The table below lists the effective hole masses of 13 crystals that contain aluminium, calculated with PBEsol in Quantum ESPRESSO 7.5. Mean atomic masses were taken from the formulas, not from the calculations.

\begin{tabular}{lrr}
\hline
crystal & mean atomic mass (u) & hole mass (mₑ) \\
\hline
AlGa2Sb3 (I-4m2) & 88.62 & 0.06 \\
AlGaIn4P6 (Cm) & 61.82 & 0.17 \\
AlCuAsCl (R3m) & 50.23 & 0.33 \\
Al2AsP (Pmn2\_1) & 39.96 & 0.34 \\
YSc4AlGaN7 (Cm) & 33.11 & 0.44 \\
Sc5Al3N8 (R-3m) & 26.11 & 0.45 \\
Sc2AlInN4 (Imma) & 35.97 & 0.53 \\
Al3GaIn2N6 (Cm) & 38.70 & 0.57 \\
AlGa2BN4 (P3m1) & 29.16 & 0.61 \\
Al5BN6 (R3) & 19.15 & 0.67 \\
YAlGaInN4 (Cm) & 44.56 & 1.70 \\
Mg3AlInO6 (R3m) & 28.25 & 3.47 \\
ScAl2GaO6 (Cm) & 26.46 & 5.30 \\
\hline
\end{tabular}

Compare the mean atomic mass and effective hole mass columns: a higher mean atomic mass tends to go with a smaller effective hole mass. One pair that goes against it is YAlGaInN4 (mean atomic mass 44.56 u, effective hole mass 1.70 mₑ) and Sc5Al3N8 (mean atomic mass 26.11 u, effective hole mass 0.45 mₑ). YAlGaInN4 has the higher mean atomic mass, yet its effective hole mass is larger. Compare Sc5Al3N8 and ScAl2GaO6: the mean atomic mass is almost equal (26.11 u against 26.46 u), while the effective hole mass is 0.45 mₑ against 5.30 mₑ. The largest effective hole mass in the table belongs to ScAl2GaO6 (5.30 mₑ), the smallest to AlGa2Sb3 (0.06 mₑ).